# Point defects in crystals that contain oxygen: maximum gap near the Fermi level and maximum atomic spin moment

Listed are 19 point defects in crystals that contain oxygen. For each, maximum gap near the Fermi level and maximum atomic spin moment were calculated with LDA, using SIESTA 5.4.2. The calculations use structures previously relaxed with r2SCAN.

```
crystal    crystal structure                                      defect  max. gap near the Fermi level (eV)  max. spin moment of an atom (μB)
SiO2                   I-42d                                    12.5% Li                               5.165                             0.585
ScTaO4                  P2/c                  Hf-doped, cell of 24 atoms                               3.929                             0.130
BaWO4                 I4_1/a                   V-doped, cell of 24 atoms                               3.778                             0.244
BAsO4                    I-4          B-on-As antisite, cell of 30 atoms                               3.716                             0.415
SiGe3O8                   C2                  Al-doped, cell of 24 atoms                               3.690                             0.211
Li7NbO6                   R3  Li vacancy (site 3 of 3), cell of 27 atoms                               3.617                             0.256
Sc2AlInO6                 R3                Al vacancy, cell of 39 atoms                               3.519                             0.453
Mg4ZnO5                 R-3m  Mg vacancy (site 1 of 2), cell of 39 atoms                               3.406                             0.277
Ba3V2O8                 R-3m                  Hf-doped, cell of 26 atoms                               3.356                             0.358
CaSeO4                I4_1/a                Ca vacancy, cell of 23 atoms                               3.312                             0.281
Ca3WO6                P2_1/c                                    8.33% Cl                               2.815                             0.526
YTaGe2O8               I-4m2  Ge vacancy (site 2 of 2), cell of 35 atoms                               2.739                             0.741
CaO2                    C2/c                  Na-doped, cell of 54 atoms                               2.697                             0.103
TaAlO4                  Pbcn                   W-doped, cell of 48 atoms                               2.617                             0.648
Ta2O5                   C2/c   O vacancy (site 2 of 3), cell of 27 atoms                               2.534                             0.000
Al2O3                   C2/m                  Pb-doped, cell of 40 atoms                               2.433                             0.252
SrSiO3      cubic perovskite                   H-doped, cell of 40 atoms                               2.212                             0.340
CsIO3                    R3m                   P-doped, cell of 45 atoms                               1.461                             0.713
GaInO3              P6_3/mmc                  Hg-doped, cell of 40 atoms                               0.833                             0.180
```

Maximum gap near the Fermi level: maximum 5.165 eV for SiO2 with 12.5% Li, minimum 0.833 eV for Hg-doped GaInO3. Across the listed crystals, maximum atomic spin moment and maximum gap near the Fermi level vary without a clear connection.